Table of volumes per atom for crystals of space group Pm

Below are volumes per atom of 12 crystals of space group Pm. We calculated them with VASP at the PBE level. The column for mean atomic mass comes from the formula alone.

| crystal | mean atomic mass (u) | volume per atom (Å³) |
|---|---|---|
| Ga4As3P | 66.83 | 22.98 |
| ZrTa2N4 | 72.74 | 12.56 |
| PbO | 111.60 | 18.16 |
| AlNi | 42.84 | 12.11 |
| In5Sb3As2 | 108.92 | 26.89 |
| Be3H | 7.01 | 7.89 |
| Ga4AsP3 | 55.84 | 21.57 |
| Zn3BeTe4 | 89.44 | 27.82 |
| CaGe3N | 54.39 | 17.97 |
| Sc2BP3 | 32.27 | 15.43 |
| MgPtS3 | 63.11 | 23.69 |
| ScAl3N4 | 22.74 | 11.55 |

The mean atomic mass tends to follow the volume per atom. Higher values of one mostly come with higher values of the other. An example against the trend: Ga4AsP3 has a volume per atom of 21.57 Å³, ZrTa2N4 one of 12.56 Å³. The mean atomic mass of Ga4AsP3 is 55.84 u, which is lower than 72.74 u for ZrTa2N4. The volume per atom ranges from 7.89 Å³ for Be3H to 27.82 Å³ for Zn3BeTe4. 3 crystals in the table contain arsenic. Their mean volume per atom is 23.81 Å³, compared with 16.35 Å³ for the remaining ones. PbO has a volume per atom of 18.16 Å³ and CaGe3N one of 17.97 Å³. Their mean atomic mass values, 111.60 u and 54.39 u, lie well apart.